### Calculated densities for crystals of space group P-3m1

For 13 crystals of space group P-3m1, the densities were calculated with r2SCAN using VASP 6.6.1, and the results are given below. Unlike the other columns, the mean atomic mass was obtained from the formula alone.

| crystal | density (g/cm³) | mean atomic mass (u) |
|---|---|---|
| AuPd2 | 14.4 | 137 |
| Pb5Bi2Te2S6 | 7.4 | 127 |
| Ge2Sn | 5.4 | 88 |
| Sn3P2 | 5.7 | 84 |
| YbZn2F2 | 5.9 | 68 |
| K2Br3 | 2.9 | 64 |
| Mg3Sb2 | 4.0 | 63 |
| La2H3 | 5.7 | 56 |
| Si3As2 | 4.2 | 47 |
| Zr2B3 | 5.2 | 43 |
| Si2Ge | 3.4 | 43 |
| Na | 1.0 | 23 |
| Si2C | 2.9 | 23 |

- A higher density generally went together with a higher mean atomic mass.
- Zr2B3 and K2Br3 did not follow this tendency. Zr2B3 had the higher density of the two (5.2 g/cm³ against 2.9 g/cm³), but its mean atomic mass of 43 u was lower than the 64 u of K2Br3.
- Although its atoms were heavier, K2Br3 was the less dense of the two because they took up more room, with a volume per atom of 35.8 Å³ against 13.6 Å³ for Zr2B3.
- The highest density was found for AuPd2, at 14.4 g/cm³. The lowest density belonged to Na, at 1.0 g/cm³.